Calculated density, volume per atom and band gap of crystals of space group P2/m that contain sulfur

With rev-vdW-DF2 in CP2K 2026.2, the density, volume per atom and band gap were calculated for 9 crystals of space group P2/m that contain sulfur. The table collects the results. Mean atomic masses are derived from the formulas and do not come from the calculations.

| crystal | mean atomic mass (u) | density (g/cm³) | volume per atom (Å³) | band gap (eV) |
|---|---|---|---|---|
| HfPtSe2S2 | 99.27 | 7.49 | 22.01 | 0.464 |
| ZrPtSe2S2 | 84.73 | 6.33 | 22.22 | 0.382 |
| TiPtSe2S2 | 77.50 | 6.20 | 20.75 | 0.205 |
| ZrHfS4 | 66.33 | 5.05 | 21.81 | 0.725 |
| SiSnSe2S2 | 61.48 | 4.43 | 23.05 | 0.338 |
| Zr2HfSnS8 | 61.34 | 4.53 | 22.46 | 0.000 |
| ZrSnS4 | 56.36 | 4.09 | 22.87 | 0.000 |
| TiSnS4 | 49.14 | 3.86 | 21.13 | 0.000 |
| ScNbS4 | 44.35 | 3.58 | 20.57 | 0.000 |

Sorting by band gap brings out a trend: the mean atomic mass is mostly higher where the band gap is larger, even if not in every case. For ZrHfS4 and ZrPtSe2S2 the tendency is reversed: band gap 0.725 eV against 0.382 eV, mean atomic mass 66.33 u against 84.73 u, so ZrHfS4 has the larger band gap but the lower mean atomic mass. A single element is replaced by the next heavier one from the same group in this series, and the band gap grows each time: TiPtSe2S2 0.205 eV, ZrPtSe2S2 0.382 eV, HfPtSe2S2 0.464 eV.